Table of crystals that contain lead with Fermi velocity and mean nearest-neighbour distance

Here we collect Fermi velocity and mean nearest-neighbour distance of 6 crystals that contain lead, each value calculated with rev-vdW-DF2 using VASP 6.6.1.

| crystal | mean Fermi velocity (×10⁵ m/s) | mean nearest-neighbour distance (Å) |
|---|---|---|
| VPbCO (P3m1) | 5.246 | 1.97 |
| GePbTeC (R3m) | 12.209 | 2.30 |
| GeSnPbC (R3m) | 4.943 | 2.36 |
| ZrPbSeC (R3m) | 2.530 | 2.43 |
| GePb (R-3m) | 9.665 | 2.73 |
| SnPbSbCl (Amm2) | 6.781 | 3.02 |

Among these crystals, SnPbSbCl shows the largest mean nearest-neighbour distance (3.02 Å), while VPbCO shows the smallest (1.97 Å). In this table the Fermi velocity and the mean nearest-neighbour distance show no clear relation. Calculations of this kind leave open whether every crystal here can be made. Some of them exist only on paper.